The table lists the formation energy, mean nearest-neighbour distance and Fermi velocity of 11 crystals of two elements, all calculated with PBE+D3 in VASP.

```
crystal,structure,formation energy (eV/atom),mean nearest-neighbour distance (Å),mean Fermi velocity (×10⁵ m/s)
Sr3Cd,Fm-3m,-0.026,3.742,2.9
Sr3Hg,Fm-3m,-0.064,3.699,3.1
LaHg,CsCl type,-0.490,3.341,3.4
Sr3In,Fm-3m,-0.198,3.720,3.6
SbO2,fluorite,-1.060,2.284,3.6
LaMg,CsCl type,-0.115,3.380,3.7
LaZn,CsCl type,-0.294,3.210,4.3
LaAg,CsCl type,-0.312,3.287,4.5
ZnSe,rock salt,-0.438,2.657,4.9
BP,NiAs type,0.712,2.160,10.5
BP,rock salt,0.581,2.145,10.9
```

Of all entries, BP (rock salt) shows the highest Fermi velocity (10.9 ×10⁵ m/s), while Sr3Cd shows the lowest (2.9 ×10⁵ m/s). A higher Fermi velocity usually goes with a smaller mean nearest-neighbour distance, although the trend is not strict.

One exception involves LaAg and SbO2. Although LaAg has the higher Fermi velocity, with 4.5 ×10⁵ m/s against 3.6 ×10⁵ m/s, its mean nearest-neighbour distance of 3.287 Å is larger than that of SbO2, 2.284 Å. Of the crystals in the table, 3 contain strontium. Their mean Fermi velocity is 3.2 ×10⁵ m/s, against 5.7 ×10⁵ m/s for the remainder.